### Calculated outward shift of the neighbours, maximum shift of a host atom and defect formation energy for tantalum vacancies

The following table collects the outward shift of the neighbours, maximum shift of a host atom and defect formation energy for 15 tantalum vacancies. Every entry comes from a calculation with MACE-MPA-0 in MACE.

| crystal | crystal structure | defect | mean outward shift of neighbours (Å) | max. shift of a host atom (Å) | defect formation energy (eV) |
|---|---|---|---|---|---|
| TaInO4 | P2/c | Ta vacancy, cell of 23 atoms | 0.2 | 0.3 | 17.41 |
| LiTaO3 | R-3 | Ta vacancy, cell of 39 atoms | 0.5 | 0.9 | 15.31 |
| KLiTa2O6 | Pmm2 | Ta vacancy, cell of 29 atoms | 0.4 | 1.7 | 13.52 |
| TaHgO3 | cubic perovskite | Ta vacancy, cell of 39 atoms | 0.1 | 0.5 | 8.26 |
| HfTa3C4 | Pm-3m | Ta vacancy, cell of 31 atoms | 0.1 | 0.1 | 4.74 |
| Ta2W | P4/mmm | Ta vacancy (next to 8 W), cell of 23 atoms | 0.0 | 0.0 | 4.55 |
| Ta2Nb4C3 | Cm | Ta vacancy (site 2 of 2), cell of 26 atoms | 0.1 | 0.1 | 4.44 |
| Ta5NbC3 | Cm | Ta vacancy (site 2 of 5), cell of 35 atoms | 0.0 | 0.1 | 4.39 |
| Ta6AlSiC4 | P-6m2 | Ta vacancy (site 3 of 3), cell of 47 atoms | 0.1 | 0.1 | 4.30 |
| TaSiC2 | R3m | Ta vacancy, cell of 27 atoms | 0.1 | 0.1 | 4.07 |
| TaW | Cmmm | Ta vacancy, cell of 31 atoms | 0.0 | 0.1 | 3.56 |
| TaCo3 | Cu3Au type | Ta vacancy, cell of 31 atoms | −0.1 | 0.1 | 3.10 |
| Ta7Nb9 | Pm-3m | Ta vacancy (site 2 of 3), cell of 31 atoms | −0.1 | 0.1 | 2.58 |
| Ta5Ge3 | I4/mcm | Ta vacancy (11-fold site), cell of 31 atoms | 0.0 | 0.3 | 2.10 |
| Ta3Al5 | P4/mmm | Ta vacancy (site 1 of 3), cell of 31 atoms | 0.0 | 0.1 | 0.97 |

As a rule, outward shift of the neighbours and defect formation energy move together in this table. A larger outward shift of the neighbours tends to come with a higher defect formation energy, though not in every case. A departure from this is found for the Ta vacancy in TaSiC2 and the Ta vacancy in Ta2W. Although the outward shift of the neighbours of the Ta vacancy in TaSiC2 is larger (0.1 Å versus 0.0 Å), its defect formation energy is lower (4.07 eV versus 4.55 eV). Reading down the defect formation energy column, the Ta vacancy in TaInO4 has the highest value at 17.41 eV, and the Ta vacancy in Ta3Al5 has the lowest at 0.97 eV.

The defect energies are for neutral defects, with atoms exchanged with the pure elements.